The values of band gaps in this table are calculated, not measured. They come from PBE0 runs in VASP for 11 crystals with the zinc-blende structure. Structures were relaxed beforehand with PBEsol. The mean atomic mass is not a calculated result. It follows from the formula.

\begin{tabular}{lrr}
\hline
crystal & mean atomic mass (u) & band gap (eV) \\
\hline
AlN & 20.5 & 5.314 \\
ZnS & 48.7 & 4.159 \\
HgS & 116.3 & 1.148 \\
MgO & 20.2 & 5.920 \\
InN & 64.4 & 1.201 \\
AgI & 117.4 & 3.143 \\
MgS & 28.2 & 5.244 \\
InP & 72.9 & 2.248 \\
GaN & 41.9 & 3.772 \\
AlSb & 74.4 & 2.496 \\
AlP & 29.0 & 3.002 \\
\hline
\end{tabular}

The band gap ranges from 1.148 eV for HgS to 5.920 eV for MgO. The band gap tends to fall as the mean atomic mass rises. Some crystals do not follow this.

AgI and InN do not fit the tendency. The mean atomic mass is 117.4 u for AgI and 64.4 u for InN. The band gap is 3.143 eV for AgI and 1.201 eV for InN, so the band gap of AgI is larger. HgS and AgI match closely in mean atomic mass (116.3 u, 117.4 u). Their band gap values of 1.148 eV and 3.143 eV do not. Along AlN 5.314 eV, GaN 3.772 eV, InN 1.201 eV, only one element changes, each time to the next one down its group. The band gap drops with each step.